This page gives calculated change in volume per atom and gap between filled and empty levels for 6 aluminium-doped crystals that contain sulfur. The calculations were done in the unnamed code at the PBE+D3(BJ) level.

| crystal | crystal structure | defect | change in volume (%) | gap between filled and empty levels (eV) |
|---|---|---|---|---|
| SnS2 | CdI2 type | Al-doped, cell of 27 atoms | -4.1 | 0.0 |
| Ga3InSe2S2 | P3m1 | Al-doped, cell of 32 atoms | -1.2 | 1.1 |
| Sb2TeSeS | P2/m | Al-doped, cell of 40 atoms | -0.7 | 0.6 |
| GeSnSe2S2 | Pm | Al-doped, cell of 24 atoms | -0.3 | 0.0 |
| SiS2 | Ibam | Al-doped, cell of 48 atoms | -0.1 | 0.0 |
| Ga8Se7S | Cm | Al-doped, cell of 32 atoms | 0.0 | 0.9 |

The change in volume per atom ranges from -4.1 % for Al-doped SnS2 up to 0.0 % for Al-doped Ga8Se7S. There is no clear pattern linking the gap between filled and empty levels to the change in volume per atom in this table.